## Volume per atom and effective electron mass in crystals that contain boron, computed values

Below are 12 crystals that contain boron. We calculated their volume per atom and effective electron mass with vdW-DF-cx, using SIESTA.

| crystal | structure | volume per atom (Å³) | electron mass (mₑ) |
|---|---|---|---|
| SnBN2Cl | I-4m2 | 13.813 | 0.2 |
| AlGa3B2N6 | Amm2 | 12.060 | 0.3 |
| InB2N3 | Fmm2 | 10.800 | 0.4 |
| BN | wurtzite | 5.982 | 0.4 |
| LuBO3 | R-3c | 11.277 | 0.5 |
| AlGaB2N4 | Amm2 | 8.349 | 0.5 |
| In2B3N5 | Fmm2 | 11.294 | 0.5 |
| GaBN2 | P-6m2 | 11.993 | 0.8 |
| Al3B5N8 | Pmm2 | 9.834 | 0.9 |
| HfBN2Cl | I-4m2 | 13.412 | 1.2 |
| ScBO3 | R-3c | 9.956 | 1.4 |
| TiBN2Cl | I-4m2 | 11.973 | 1.6 |

Plot volume per atom against effective electron mass for these crystals. The points show no clear pattern. BN has the smallest volume per atom of all entries. SnBN2Cl has the largest volume per atom.